Results for crystals that contain cadmium: shear modulus and elastic constant C13

The table lists the shear modulus and elastic constant C13 of 10 crystals that contain cadmium, which we calculate with PET-MAD-S 1.6+D3(BJ) in UPET.

| crystal | structure | shear modulus (GPa) | C13 (GPa) |
|---|---|---|---|
| ZnCd3Br2Cl6 | P3m1 | 11.03 | 10.22 |
| CdGeAs2 | I-42d | 29.58 | 50.80 |
| Zn3CdBr2Cl6 | P3m1 | 12.47 | 8.71 |
| Cs2CdCl2F2 | P4/mmm | 6.80 | 7.60 |
| Mg3CdSeS3 | P3m1 | 18.63 | 40.04 |
| CdHg4Te5 | R3m | 9.23 | 29.83 |
| Zn2Cd2SeS3 | R3m | 21.08 | 44.12 |
| CdAg2SnTe4 | I-42m | 9.90 | 39.90 |
| Zn3CdSeS3 | P3m1 | 26.35 | 43.87 |
| BeCdSeS | R3m | 29.15 | 42.78 |

Sorting the rows by shear modulus shows that the elastic constant C13 mostly grows along with it, so a higher shear modulus tends to mean a higher elastic constant C13. The tendency does not hold for Zn3CdBr2Cl6 and CdHg4Te5. Although Zn3CdBr2Cl6 has the higher shear modulus of the two, 12.47 GPa against 9.23 GPa, its elastic constant C13 of 8.71 GPa is lower than the 29.83 GPa of CdHg4Te5. The mean shear modulus comes to 23.80 GPa for the 4 crystals that contain sulfur and to 13.17 GPa for the others. Cs2CdCl2F2 gives the lowest shear modulus we find in this table, 6.80 GPa, while CdGeAs2 gives the highest shear modulus, 29.58 GPa.